## Computed minimum direct gaps across crystals of space group Cm

Runs with LDA in FLEUR give the minimum direct gaps of 18 crystals of space group Cm shown below. The geometries are those relaxed beforehand with PBEsol. The formula alone fixes the mean atomic mass, so no calculation enters that column.

```
crystal     minimum direct gap (eV)  mean atomic mass (u)
Al3GaO6                       4.061                  24.7
Al2PN                         0.571                  24.7
ScAl2GaN4                     3.289                  28.1
YAl4GaN6                      2.972                  29.2
MgZn3O4                       1.282                  35.6
Al2GaInN4                     1.746                  36.8
YScGaN3                       1.740                  40.9
ScGaInN3                      1.421                  45.3
Zn3SnO4                       1.494                  47.4
Al4SbAs3                      0.936                  56.8
Ga2InP3                       0.970                  57.9
Ge2TeS                        0.455                  76.2
Al2GaInSb4                    0.287                  90.7
Cd4Te2SeS                     0.261                 102.0
GeSnTe2                       0.233                 111.6
Cd6Te5Se                      0.376                 116.0
Pb4Te2SeS                     0.870                 149.4
Hg3PbTe4                      0.600                 164.9
```

Sorting by mean atomic mass roughly reverses the order by minimum direct gap: the higher the mean atomic mass, the smaller the minimum direct gap, on the whole. Exceptions exist, among them Zn3SnO4 and Al2PN. The mean atomic mass of Zn3SnO4 is higher (47.4 u versus 24.7 u), while its minimum direct gap is larger (1.494 eV versus 0.571 eV). The minimum direct gap ranges from 0.233 eV for GeSnTe2 to 4.061 eV for Al3GaO6. Averaged over the 8 crystals that contain gallium, the minimum direct gap is 2.061 eV. The others average 0.708 eV.